Potassium vacancies in crystals that contain oxygen: maximum shift of a host atom and defect formation energy

Listed are 8 potassium vacancies in crystals that contain oxygen with their maximum shift of a host atom and defect formation energy, as calculated with SevenNet-l3i5 in SevenNet.

| crystal | crystal structure | defect | max. shift of a host atom (Å) | defect formation energy (eV) |
|---|---|---|---|---|
| KNbO3 | P4mm | K vacancy, cell of 29 atoms | 0.1 | 4.052 |
| KYSO | Pmm2 | K vacancy, cell of 31 atoms | 0.4 | 2.177 |
| KNaTiO3 | C2/c | K vacancy, cell of 35 atoms | 0.2 | 3.010 |
| KNa2AuO2 | Pnnm | K vacancy, cell of 23 atoms | 0.2 | 1.761 |
| K2O | antifluorite | K vacancy, cell of 47 atoms | 0.3 | 0.806 |
| KPd2O3 | R-3m | K vacancy, cell of 23 atoms | 0.1 | 3.065 |
| K3TaNb2O9 | Amm2 | K vacancy (site 1 of 2), cell of 29 atoms | 0.0 | 4.056 |
| K2TaNbO6 | Cm | K vacancy (site 1 of 2), cell of 29 atoms | 0.2 | 3.975 |

In most cases, the defect formation energy decreases as the maximum shift of a host atom increases. One exception is the K vacancy in KYSO compared with the K vacancy in KNa2AuO2: its maximum shift of a host atom is larger (0.4 Å against 0.2 Å), but its defect formation energy is higher (2.177 eV against 1.761 eV). Averaged over the 3 crystals that contain niobium, the maximum shift of a host atom is 0.1 Å. For the rest it is 0.2 Å. The largest maximum shift of a host atom is found for the K vacancy in KYSO and the smallest maximum shift of a host atom for the K vacancy in K3TaNb2O9, at 0.4 Å and 0.0 Å.